So what's in the table: 10 films that contain phosphorus, with surface energy and band gap for each, worked out using PBE in VASP 6.6.1.

```
crystal,crystal structure,film,surface energy (J/m²),band gap (eV)
In5AsP4(100),I-4m2,4.2 Å,0.44,1.68
AlIn2SbP2(010),Imm2,8.6 Å,0.54,0.62
MgGeP2(110),I-42d,8.2 Å,0.69,1.04
Al3As2P(010),Imm2,18.0 Å,0.72,1.01
Ti2PBr(11-20),P-6m2,5.1 Å,0.80,0.00
B2PN(11-20),R3m,4.4 Å,0.87,0.00
Al5P4N(100),Imm2,5.6 Å,0.90,0.49
NaMnP(100),P4/nmm,9.4 Å,0.94,0.00
Al2GaP3(010),Imm2,5.8 Å,0.97,0.60
NiMoP2(10-10),P6_3/mmc,14.5 Å,1.61,0.00
```

Crystals with a larger band gap mostly have a lower surface energy. It doesn't hold for Al2GaP3(010) compared with Ti2PBr(11-20). Its band gap is larger (0.60 eV against 0.00 eV), yet its surface energy, at 0.97 J/m², is higher than that of Ti2PBr(11-20), at 0.80 J/m². The range of surface energy runs from 0.44 J/m² for In5AsP4(100) up to 1.61 J/m² for NiMoP2(10-10).